# Computed values for crystals of three elements: band gap, formation energy and effective hole mass

Below, the band gap, formation energy and effective hole mass of 9 crystals of three elements are shown. These values were obtained from PBEsol calculations in GPAW 26.7.0. No calculation gives the mean atomic mass. It is read from the formula. Band gaps calculated with PBEsol are usually smaller than measured ones.

```
crystal   structure  mean atomic mass (u)  band gap (eV)  formation energy (eV/atom)  hole mass (mₑ)
NaNbSe2    P6_3/mmc                  68.5          0.482                      −1.048            0.76
Na6I5Cl        C2/m                  67.3          3.494                      −1.490            0.83
CsPbBr3        Pnma                 116.0          2.721                      −1.436            1.41
ZnCdSe2       P-4m2                  83.9          0.736                      −0.605            0.17
HfMoO5           Pm                  50.6          0.446                      −2.503            1.96
Na4GeO3          Cc                  26.6          1.911                      −1.457            1.80
Mg5TeSe4       I4/m                  56.5          1.440                      −1.156            0.34
Ca6TiO8       Fm-3m                  27.8          3.526                      −3.085            1.22
ZnPbSe2       P-4m2                 107.6          0.333                      −0.384            0.41
```

Crystals with a higher formation energy mostly have a smaller effective hole mass. This is a tendency, not a strict rule. One exception is CsPbBr3 compared with Na6I5Cl: CsPbBr3 has the higher formation energy of the two (−1.436 eV/atom against −1.490 eV/atom), yet its effective hole mass is larger (1.41 mₑ against 0.83 mₑ). Na4GeO3 and Ca6TiO8 also go against the tendency. Na4GeO3 has the higher formation energy (−1.457 eV/atom against −3.085 eV/atom). Yet its effective hole mass is larger than that of Ca6TiO8: 1.80 mₑ against 1.22 mₑ. Of these crystals, 4 contain selenium. Their mean effective hole mass is 0.42 mₑ. For the others, it is 1.44 mₑ.